Mean nearest-neighbour distance and formation energy for crystals that contain hafnium

The following values are calculated, not measured: mean nearest-neighbour distance and formation energy for 13 crystals that contain hafnium, obtained with r2SCAN in VASP 6.6.1.

| crystal | structure | mean nearest-neighbour distance (Å) | formation energy (eV/atom) |
|---|---|---|---|
| Y4HfTi2SnO14 | C2/m | 2.05 | -3.558 |
| ZrHfSi2O8 | Cm | 1.75 | -3.283 |
| ZrHfTiGeO8 | P222 | 1.88 | -3.220 |
| ZrHfSi2O8 | Pmmm | 1.89 | -3.041 |
| HfGeO4 | P4/nbm | 1.85 | -2.856 |
| HfGeO4 | P2_1/c | 1.92 | -2.805 |
| ZrHfTi4N6 | C2/m | 2.14 | -1.947 |
| ZrHfTi2N4 | P4mm | 2.12 | -1.945 |
| Zr4HfC2N3 | I4/mmm | 2.30 | -1.674 |
| ZrHfTiAlN | Pmma | 2.32 | -1.088 |
| HfTa2NbV2C4 | Pc | 2.14 | -0.673 |
| HfTaSi4 | C2/m | 2.52 | -0.390 |
| HfSn3Se8 | Pm-3m | 2.82 | -0.254 |

The highest formation energy in the table belongs to HfSn3Se8 (-0.254 eV/atom), and the lowest to Y4HfTi2SnO14 (-3.558 eV/atom). On the whole, the formation energy follows the mean nearest-neighbour distance: where the mean nearest-neighbour distance is larger, the formation energy is usually higher too. This does not hold for Y4HfTi2SnO14 and HfGeO4 (P4/nbm). Although the mean nearest-neighbour distance of Y4HfTi2SnO14 is larger (2.05 Å compared with 1.85 Å), its formation energy is lower (-3.558 eV/atom compared with -2.856 eV/atom). Averaged over the 6 crystals that contain oxygen, the formation energy is -3.127 eV/atom. For the rest of the table the mean is -1.139 eV/atom. As a caveat, the calculations do not demonstrate that all of these crystals can be produced. Some of them have so far been described only on paper.